Table lists 6 crystals of space group Pnma that contain silicon with lattice parameter c, formation energy and lattice parameter b, calculated with PBEsol in CP2K 2026.2.

| crystal | c (Å) | formation energy (eV/atom) | b (Å) |
|---|---|---|---|
| PdSi | 6.079 | -0.6017 | 3.4773 |
| ZrSi | 5.300 | -1.0401 | 3.7893 |
| NiSi | 5.506 | -0.5694 | 3.3730 |
| TiSi | 4.973 | -0.8510 | 3.6281 |
| HfSi | 5.212 | -0.9176 | 3.7702 |
| PtSi | 5.908 | -0.7149 | 3.6246 |

NiSi has the highest formation energy in the table, -0.5694 eV/atom. ZrSi has the lowest, -1.0401 eV/atom. Ranking by formation energy reverses the ranking by lattice parameter b without exception. Down the group, formation energy falls at each step: NiSi -0.5694 eV/atom, PdSi -0.6017 eV/atom, PtSi -0.7149 eV/atom.